This entry records mean nearest-neighbour distance, band gap, density and bulk modulus for 8 crystals that contain gallium. None of the values are measured: each comes from a PBEsol calculation in VASP 6.6.1.

```
crystal,structure,mean nearest-neighbour distance (Å),band gap (eV),density (g/cm³),bulk modulus (GPa)
Al2GaInP4,P-42m,2.392,1.461,3.50,81
AlGaTeS2,P4_3,2.338,2.222,3.83,28
AlGa5As3P3,Pmm2,2.398,1.218,4.49,77
AlGa5As4P2,Pmm2,2.410,1.044,4.68,75
AlGa3In2As6,P3m1,2.484,0.000,5.16,64
Ga5InSb3As3,Cm,2.521,0.000,5.51,56
GaIn3Sb2As2,Pmm2,2.617,0.000,5.62,50
Ga2CuAuS4,I-4,2.306,0.405,5.63,84
```

By and large, the band gap falls as the density rises. Crystals whose density is higher tend to have a band gap that is smaller. Ga2CuAuS4 goes against this: its density is higher than that of AlGa3In2As6 (5.63 g/cm³ against 5.16 g/cm³), yet its band gap is larger (0.405 eV against 0.000 eV). Of the crystals listed, 5 contain aluminium. Their mean band gap is 1.189 eV, whilst the others come to 0.135 eV.